A table of transverse speed of sound, bulk modulus and shear modulus for crystals of four elements

VASP 6.6.1 calculations at the LDA level supplied the transverse speed of sound, bulk modulus and shear modulus of the 17 crystals of four elements collected here.

```
crystal       structure  transverse speed of sound (km/s)  bulk modulus (GPa)  shear modulus (GPa)
Cs2Sn2Br3Cl3         Cm                              1.61               27.73                10.66
Li3PSe2S2          Fmm2                              1.93               34.92                10.67
K2SnBi2S6         P-31m                              1.98               36.03                18.20
GaInAg2Te4         Fmm2                              1.60               51.89                15.80
Cs2NaFeF6         Fm-3m                              2.31               54.03                26.76
Mg6SiTe2C         Fm-3m                              3.15               60.37                35.56
Ga2In2SbAs3        Amm2                              2.35               61.11                31.27
NaTaSeS           P-6m2                              2.71               83.70                53.08
MgZn2CdO4         P-4m2                              2.41              141.69                32.21
Li2TaNbN4          C2/m                              3.87              156.56               107.08
MgZrAlIr          F-43m                              2.77              158.21                66.55
LiHf2BiO6         Fm-3m                              3.20              191.27                86.75
AlGaAu2O4          R-3m                              2.63              200.86                71.07
TaAlPb2O6        P4/mmm                              3.41              204.31               116.27
YSc2AlN4           P2/m                              5.45              213.14               144.86
ScAl2InN4          Pmmm                              5.30              232.95               155.42
FeCoNiPt           P4mm                              3.00              254.54               118.34
```

Across the table, bulk moduli run from 27.73 GPa for Cs2Sn2Br3Cl3 to 254.54 GPa for FeCoNiPt. Crystals with a higher shear modulus tend to have a higher bulk modulus as well. The rule does not hold for every pair. Li2TaNbN4 has a higher shear modulus than AlGaAu2O4 (107.08 GPa against 71.07 GPa), yet a lower bulk modulus (156.56 GPa against 200.86 GPa). Splitting the table helps: the 5 entries that contain aluminium average 201.89 GPa in bulk modulus, the remaining ones 96.15 GPa.